Listed below are the density, volume per atom and minimum optical phonon frequency of 6 crystals that contain carbon. All values are calculated, with r2SCAN as the method and VASP 6.6.1 as the program.

```
crystal      structure  density (g/cm³)  volume per atom (Å³)  min. optical phonon at Γ (cm⁻¹)
GeSn2C            Pmm2              6.2                21.404                               80
ScGaCdC2         P-4m2              5.3                15.818                             -103
La2H2C           I-4m2              3.7                26.334                             -149
Si4GeC3          P-43m              3.6                12.651                              216
Al4C3             R-3m              3.0                11.428                              180
Be2C      antifluorite              2.5                 6.756                              632
```

Among all entries, the volume per atom is largest for La2H2C, with 26.334 Å³, and smallest for Be2C, with 6.756 Å³. The table shows a tendency for the minimum optical phonon frequency to decrease as the volume per atom increases, though not without exceptions. The comparison of GeSn2C with ScGaCdC2 runs against this tendency. Although the volume per atom of GeSn2C is larger, at 21.404 Å³ compared with 15.818 Å³, its minimum optical phonon frequency of 80 cm⁻¹ is higher than the -103 cm⁻¹ of ScGaCdC2.

In the phonon table, negative frequencies denote imaginary modes, which indicate that the structure is not stable in this form.